Calculated formation energies of crystals that contain zirconium

For this part of the work we calculated the formation energies of 9 crystals that contain zirconium, using PBE as implemented in VASP, and the results are collected in the table below. We list the mean atomic mass only for reference, since it follows from the chemical formula and not from the calculations.

| crystal | structure | formation energy (eV/atom) | mean atomic mass (u) |
|---|---|---|---|
| LuZrPt4 | C2/m | -0.96 | 174.42 |
| CsZrCl3 | P6_3/mmc | -1.71 | 66.10 |
| ZrTi2WSi4 | Pm | -0.58 | 60.39 |
| SrZrTiPbO6 | I-4 | -2.81 | 52.99 |
| Zr2Mn3Si4 | Cmce | -0.58 | 51.07 |
| ZrHfNb2O8 | P2/m | -2.85 | 48.63 |
| Zr3HfO8 | P-42m | -3.45 | 48.35 |
| ZrSbH3 | Cmcm | -0.14 | 43.20 |
| NaZr2HO5 | Cm | -2.64 | 31.83 |

- Of all the entries, ZrSbH3 shows the highest formation energy, namely -0.14 eV/atom, and Zr3HfO8 the lowest, namely -3.45 eV/atom.
- The mean atomic mass and the formation energy do not appear to be connected in any clear way for these crystals.
- On average, the formation energy is -2.94 eV/atom among the 4 crystals that contain oxygen, compared with -0.79 eV/atom among the rest of the table.